Calculations with LDA, run in VASP, supply the formation energy, volume per atom and density of the 15 crystals that contain palladium in the table. We derive the mean atomic mass from the formula rather than from the calculations.

| crystal | structure | formation energy (eV/atom) | mean atomic mass (u) | volume per atom (Å³) | density (g/cm³) |
|---|---|---|---|---|---|
| NiPdGe2 | Pmn2_1 | −0.409 | 77.6 | 14.220 | 9.06 |
| Fe2Pd4SiGe | P4/mmm | −0.235 | 79.8 | 13.097 | 10.11 |
| AuPd | WC type | −0.030 | 151.7 | 15.450 | 16.30 |
| Au2PdSn2Sb | P-4m2 | −0.057 | 143.3 | 22.237 | 10.70 |
| TiPd2Sn | Heusler | −0.646 | 94.9 | 15.860 | 9.93 |
| LaGa3Pd | I-4m2 | −0.740 | 90.9 | 18.638 | 8.10 |
| InPd7 | Fm-3m | −0.239 | 107.5 | 14.672 | 12.16 |
| CuAgPdSn | F-43m | −0.152 | 99.1 | 15.451 | 10.65 |
| PdPTe | Cm | −0.207 | 88.3 | 19.199 | 7.64 |
| Pd3As | I-4 | −0.366 | 98.5 | 14.633 | 11.18 |
| In3Au2Pd2Sn | Amm2 | −0.353 | 133.7 | 18.896 | 11.75 |
| NiPd2RuSi4 | Pm | −0.644 | 60.6 | 13.294 | 7.57 |
| Hf2Al3Pd | R-3m | −0.646 | 90.7 | 16.282 | 9.25 |
| PdSb | NiAs type | −0.468 | 114.1 | 19.774 | 9.58 |
| Fe2NiPdB4 | Pm | −0.322 | 40.0 | 8.112 | 8.19 |

The density ranges from 7.57 g/cm³ for NiPd2RuSi4 to 16.30 g/cm³ for AuPd. The table shows a tendency for the mean atomic mass to increase along with the density. One exception involves Fe2Pd4SiGe and LaGa3Pd. Although Fe2Pd4SiGe has the higher density, with 10.11 g/cm³ against 8.10 g/cm³, its mean atomic mass of 79.8 u is lower than that of LaGa3Pd, 90.9 u. LaGa3Pd has heavier atoms than Fe2Pd4SiGe and is still the less dense crystal. Each atom occupies 18.638 Å³ on average, compared with 13.097 Å³, and this accounts for the difference. We also find the reverse behaviour for InPd7 and Au2PdSn2Sb: the density of InPd7 (12.16 g/cm³) is higher than that of Au2PdSn2Sb (10.70 g/cm³), but the mean atomic mass of InPd7 (107.5 u) is lower than that of Au2PdSn2Sb (143.3 u). The volume per atom explains why Au2PdSn2Sb is less dense than InPd7 although its atoms are heavier: 22.237 Å³ for Au2PdSn2Sb, against 14.672 Å³ for InPd7. Averaged over the 3 crystals that contain gold, the density comes to 12.92 g/cm³, compared with 9.45 g/cm³ for the rest. With almost equal density (8.10 g/cm³ for LaGa3Pd, 8.19 g/cm³ for Fe2NiPdB4), the two crystals still reach quite different values of mean atomic mass, 90.9 u and 40.0 u.

Calculations of this kind do not show whether all of these crystals can be made, and some of them exist only on paper.